The table holds mean nearest-neighbour distance, formation energy and density for 7 crystals that contain indium. The values come from r2SCAN calculations run in VASP 6.6.1. Calculations of this kind do not show whether all of these crystals can be made. Some exist only on paper.

| crystal | structure | mean nearest-neighbour distance (Å) | formation energy (eV/atom) | density (g/cm³) |
|---|---|---|---|---|
| In2Au9Sn | P-3m1 | 2.9447 | −0.067 | 15.748 |
| ScZrInC | P-6m2 | 2.5187 | −0.780 | 5.908 |
| Sr2In2O5 | Ima2 | 2.1687 | −2.389 | 5.702 |
| Sc5In2N7 | C2/m | 2.2398 | −1.545 | 5.545 |
| Ga5InSb4As2 | P3m1 | 2.5717 | −0.277 | 5.471 |
| Sc2AlInN4 | I-4m2 | 2.1360 | −1.317 | 5.378 |
| Y2GaInSe6 | P-3m1 | 2.7710 | −1.061 | 4.759 |

Mean nearest-neighbour distance ranges from 2.1360 Å for Sc2AlInN4 to 2.9447 Å for In2Au9Sn. The tendency is clear but not strict: a higher formation energy usually means a larger mean nearest-neighbour distance. An exception: ScZrInC, with formation energy −0.780 eV/atom, has a mean nearest-neighbour distance of 2.5187 Å, while Y2GaInSe6, with formation energy −1.061 eV/atom, has 2.7710 Å. So ScZrInC has the higher formation energy, but its mean nearest-neighbour distance is smaller.